### Table of net spin moment per atom, mean nearest-neighbour distance and formation energy for crystals that contain antimony

The table lists net spin moment per atom, mean nearest-neighbour distance and formation energy for 12 crystals that contain antimony, calculated with PBE in the unnamed plane-wave code.

```
crystal              net moment per atom (μB)  mean nearest-neighbour distance (Å)  formation energy (eV/atom)
MnPd2Sb (Pm-3m)                         1.083                               2.7360                       -0.25
MgCoAgSb (Pmn2_1)                       0.056                               2.7011                        0.04
HfTa3Mn2Sb2 (Pm)                        0.353                               2.6492                       -0.01
Co2Au4Pd3Sb3 (P3m1)                     0.287                               2.5882                        0.12
CrAlFeSb (P2_1)                         0.993                               2.5434                        0.09
Mn3Ga2Co6Sb (P-3m1)                     1.176                               2.4688                       -0.18
Mn3Al2Co6Sb (P-3m1)                     1.168                               2.4604                       -0.27
Mn3Co3Sb2As (P-62m)                     1.062                               2.4549                       -0.01
Fe3NiSbAs7 (Pm)                         0.077                               2.3666                       -0.21
AlCuSb4O12 (P2/m)                       0.010                               2.0163                       -1.33
FeSb2O4 (P4_2/mbc)                      0.571                               2.0112                       -1.16
NiSb2O4 (P4_2/mbc)                      0.286                               2.0045                       -1.10
```

The formation energy spans from -1.33 eV/atom for AlCuSb4O12 to 0.12 eV/atom for Co2Au4Pd3Sb3. A higher formation energy mostly goes with a larger mean nearest-neighbour distance. One case against the tendency is CrAlFeSb versus MnPd2Sb: formation energy 0.09 eV/atom against -0.25 eV/atom, but mean nearest-neighbour distance 2.5434 Å against 2.7360 Å, so the mean nearest-neighbour distance of CrAlFeSb is smaller. Mean formation energy: -1.20 eV/atom for the 3 crystals that contain oxygen, -0.08 eV/atom for the others.